Table of density of states near the Fermi level, net spin moment per atom, formation energy and volume per atom for crystals of space group R3m

The table lists the density of states near the Fermi level, net spin moment per atom, formation energy and volume per atom of 10 crystals of space group R3m. All values were calculated with LDA in CP2K 2026.2.

\begin{tabular}{lrrrr}
\hline
crystal & DOS within 0.2 eV of the Fermi level (states/eV per atom) & net moment per atom (μB) & formation energy (eV/atom) & volume per atom (Å³) \\
\hline
Ti2Si3Sn2C3 & 0.56 & 0.00 & 0.4562 & 15.0 \\
CdCoTe2 & 0.83 & 0.48 & 0.0744 & 27.5 \\
Mn4PbTe4Se & 0.52 & 1.95 & 0.0661 & 30.4 \\
Mn2SbBr & 0.50 & 0.02 & 0.0366 & 21.2 \\
CrCuIN & 0.52 & 0.80 & -0.0368 & 16.7 \\
MnZnTe2 & 0.18 & 1.23 & -0.1304 & 28.5 \\
MgCuPI & 0.70 & 0.00 & -0.4322 & 21.9 \\
TiZnPbS4 & 0.43 & 0.00 & -0.8957 & 21.3 \\
KTiPI & 0.59 & 0.25 & -0.9180 & 25.0 \\
KTiPBr & 0.52 & 0.25 & -1.0662 & 22.5 \\
\hline
\end{tabular}

In most pairs of crystals, the one with the larger volume per atom also has the larger net spin moment per atom. An exception appears with MgCuPI and CrCuIN. With 21.9 Å³, MgCuPI has the larger volume per atom, while CrCuIN has 16.7 Å³. The net spin moment per atom of MgCuPI, 0.00 μB, is smaller than the 0.80 μB of CrCuIN. The 3 crystals that contain tellurium have a mean net spin moment per atom of 1.22 μB. The others have a mean of 0.19 μB.